Change in volume per atom and distance to the site's neighbours calculated for point defects in crystals that contain aluminium

We calculated the change in volume per atom and distance to the site's neighbours of 9 point defects in crystals that contain aluminium with PBE in the unnamed code. The results are collected in the table.

```
crystal	crystal structure	defect	change in volume (%)	mean distance to neighbours (Å)
AlGaIn2N4	I-4	Si-doped, cell of 32 atoms	-0.79	1.7964
Al2O3	C2/m	25% Ge	6.68	1.9192
AlNi2O4	I4_1/amd	Fe-doped, cell of 28 atoms	1.01	2.0317
AlGa7P6N2	R3m	C-doped, cell of 48 atoms	0.00	2.1179
Nb2AlC	P6_3/mmc	25% B	1.25	2.2241
YSc4AlN6	C2	4.17% C	0.51	2.2774
AlGa4In3P8	Pm	Ru-doped, cell of 32 atoms	-0.68	2.2925
Al2GaIn3Sb6	P-4m2	Ge-doped, cell of 24 atoms	-0.67	2.7605
TiAl2	Cmmm	Ta-doped, cell of 36 atoms	0.11	2.8470
```

The distance to the site's neighbours does not follow the change in volume per atom in any clear way here. A similar change in volume per atom does not imply a similar distance to the site's neighbours: Ru-doped AlGa4In3P8 and Ge-doped Al2GaIn3Sb6 have -0.68 % and -0.67 % in the first, but 2.2925 Å and 2.7605 Å in the second.